The density and transverse speed of sound of crystals of space group R3m that contain sulfur

This section turns to 11 crystals of space group R3m that contain sulfur, whose density and transverse speed of sound were computed with PET-OMAD-S as implemented in UPET 0.3.1 and are listed in the table that follows.

| crystal | density (g/cm³) | transverse speed of sound (km/s) |
|---|---|---|
| Cs4SnTeS3 | 4.0 | 1.1 |
| Cs4SnTe3S | 4.3 | 1.1 |
| Li3NbTe3S | 3.5 | 1.1 |
| Cd2TeS | 5.5 | 1.6 |
| Pb4TeSeS2 | 8.1 | 1.7 |
| ZnHgSeS | 6.6 | 1.8 |
| Mg2TeS | 3.1 | 2.1 |
| Mg2SeS | 2.7 | 2.3 |
| ZnIn4P4S | 4.6 | 2.6 |
| Zn4CdS5 | 4.4 | 2.6 |
| MgZn4S5 | 3.7 | 2.8 |

The 6 crystals that contain tellurium have a mean transverse speed of sound of 1.5 km/s, while the remaining ones have a mean of 2.4 km/s. The transverse speed of sound offers little guidance as to the density here, since the two show no clear connection across the table.